Here are the net spin moment per atom, work function and density of states near the Fermi level I calculated for 9 films that contain cobalt, using PBEsol as implemented in VASP 6.6.1.

```
crystal         crystal structure                     film  net moment per atom (μB)  work function (eV)  DOS within 0.2 eV of the Fermi level (states/eV per atom)
ZrCoNiSi2(100)              I-4m2                    5.6 Å                      0.06                4.57                                                        1.0
MnCo2Ge(110)              Heusler                    4.0 Å                      1.14                4.63                                                        1.1
V2MnCo(110)                P4/mmm                    8.1 Å                      0.11                4.71                                                        0.9
Co5Pd2(110)                     –   9 Å, Pd at the surface                      1.33                4.78                                                        1.1
CoRh(10-11)                  R-3m                    6.7 Å                      0.96                4.89                                                        1.5
Co3Ge2(11-20)               P-6m2                    7.7 Å                      0.45                4.90                                                        1.1
CoNiCu(010)                  Imm2                    8.8 Å                      0.78                4.93                                                        1.2
Co2Ni(110)                 I4/mmm                    5.2 Å                      1.43                4.93                                                        1.5
Fe3Co5Ru2(010)                  –  10 Å, Ru at the surface                      1.82                5.15                                                        1.3
```

The work function and the density of states near the Fermi level broadly go together here, so that a larger work function usually comes with a higher density of states near the Fermi level. Not every pair fits, though. CoNiCu(010) has a work function of 4.93 eV and CoRh(10-11) one of 4.89 eV, so CoNiCu(010) is the one with the larger work function, and still its density of states near the Fermi level of 1.2 states/eV per atom is lower than the 1.5 states/eV per atom of CoRh(10-11). A similar work function does not guarantee a similar density of states near the Fermi level: CoRh(10-11) and Co3Ge2(11-20) have work functions of 4.89 eV and 4.90 eV but densities of states near the Fermi level of 1.5 states/eV per atom and 1.1 states/eV per atom. No crystal in the table has a work function above that of Fe3Co5Ru2(010), which is 5.15 eV, or below that of ZrCoNiSi2(100), which is 4.57 eV.